# Computed values of refractive indices at 589 nm with excitons: crystals that contain oxygen

This table contains calculated refractive indices at 589 nm with excitons for 11 crystals that contain oxygen. Method: HSE06+BSE. Program: VASP. The calculations used structures previously relaxed with HSE06. Mean atomic mass: obtained from the formula, not computed.

| crystal | structure | refractive index at 589 nm, with excitons | mean atomic mass (u) |
|---|---|---|---|
| BaAl2O4 | P6_322 | 1.793 | 36.47 |
| MgO | rock salt | 1.850 | 20.15 |
| Ca2SiO4 | I4/mmm | 1.965 | 24.61 |
| CaSn2O5 | C2/c | 1.999 | 44.69 |
| BaSr3O4 | Pm-3m | 2.013 | 58.02 |
| Ba2GaIn3O8 | P3 | 2.133 | 58.35 |
| BaZrO3 | I4/mcm | 2.239 | 55.31 |
| BiVO4 | I4_1/amd | 2.446 | 53.99 |
| Ba2TaBiO6 | R-3 | 2.451 | 76.06 |
| TiZn2PbO6 | R3 | 2.481 | 48.18 |
| ScTaPb2O6 | P2_1/c | 2.627 | 73.63 |

Crystals with a higher refractive index at 589 nm with excitons tend to have a higher mean atomic mass. The tendency does not hold in every case. Compare TiZn2PbO6 and Ba2GaIn3O8: the former has the higher refractive index at 589 nm with excitons (2.481 against 2.133), but its mean atomic mass is lower (48.18 u against 58.35 u).